# Computed volume per atom and maximum zone-centre phonon frequency without LO shift of crystals that contain indium

We calculated volume per atom and maximum zone-centre phonon frequency without LO shift for 14 crystals that contain indium with MACE-MPA-0 in MACE, and the results are collected in the table below.

| crystal | structure | volume per atom (Å³) | max. phonon at Γ, no LO shift (cm⁻¹) |
|---|---|---|---|
| InCuH2O2 | P-4m2 | 11.511 | 3399.2 |
| Al2GaInN4 | P3m1 | 12.155 | 785.9 |
| Sc2InCuO4 | P-6m2 | 13.820 | 697.1 |
| Sc3Al2InN6 | C2/m | 10.899 | 580.3 |
| Sc2InN3 | P-3m1 | 12.003 | 574.6 |
| Ti4AlInC2 | P-6m2 | 14.538 | 545.6 |
| AlInS3 | R32 | 20.037 | 337.5 |
| Sc2AlInSe6 | R3 | 24.023 | 251.5 |
| InN | rock salt | 12.931 | 212.2 |
| GaInBiAs | Cm | 31.336 | 209.3 |
| Ga3In5Pd4 | P-43m | 21.111 | 175.4 |
| MgIn2 | I4/mmm | 24.671 | 172.6 |
| In2Cu2Ag2Au3 | P3m1 | 17.529 | 149.8 |
| In3AuSn4 | C2/m | 28.557 | 144.3 |

Sorting by maximum zone-centre phonon frequency without LO shift mostly sorts by volume per atom in reverse: crystals with a higher maximum zone-centre phonon frequency without LO shift generally show a smaller volume per atom. The trend breaks for Sc2AlInSe6 and In2Cu2Ag2Au3. With 251.5 cm⁻¹ against 149.8 cm⁻¹, the maximum zone-centre phonon frequency without LO shift of Sc2AlInSe6 is higher, while its volume per atom of 24.023 Å³ is larger than the 17.529 Å³ of In2Cu2Ag2Au3. Of all the crystals listed, GaInBiAs has the largest volume per atom (31.336 Å³) and Sc3Al2InN6 the smallest (10.899 Å³).